**Calculated band gap and Poisson's ratio for crystals that contain sulfur**

PBEsol calculations with Quantum ESPRESSO were performed for 13 crystals that contain sulfur, and the resulting band gap and Poisson's ratio are given in the table.

| crystal | structure | band gap (eV) | Poisson's ratio |
|---|---|---|---|
| Sr2MgSO6 | Fm-3m | 2.291 | 0.2222 |
| KBiS2 | R-3m | 1.403 | 0.2540 |
| Li2NbAgS4 | P-42m | 2.076 | 0.2689 |
| SiS2 | P3_221 | 2.232 | 0.2855 |
| Ca4PdS6 | R-3c | 0.659 | 0.3020 |
| ZnS | P6_3mc | 2.123 | 0.3108 |
| ScPb3S4 | Pm-3m | 0.000 | 0.3143 |
| GeS2 | P3_121 | 1.702 | 0.3409 |
| ZnHgSeS | R3m | 0.000 | 0.3502 |
| SrWS4 | I4_1/a | 1.081 | 0.3613 |
| Cd4SeS3 | P-43m | 0.807 | 0.3697 |
| Cd3HgS4 | P-4m2 | 0.520 | 0.3724 |
| CoS | rock salt | 0.000 | 0.3786 |

Crystals with a larger band gap tend to show a lower Poisson's ratio. An exception is provided by Cd4SeS3 and ScPb3S4: Cd4SeS3 has the larger band gap (0.807 eV against 0.000 eV), yet its Poisson's ratio is higher (0.3697 against 0.3143). A similar exception is presented by ZnS and KBiS2. For ZnS, a larger band gap was calculated (2.123 eV, compared with 1.403 eV for KBiS2), but the Poisson's ratio obtained for ZnS (0.3108) is higher than that of KBiS2, which amounts to 0.2540. Whether all of these crystals can be synthesised is not established by calculations of this kind, and some are known only in theory.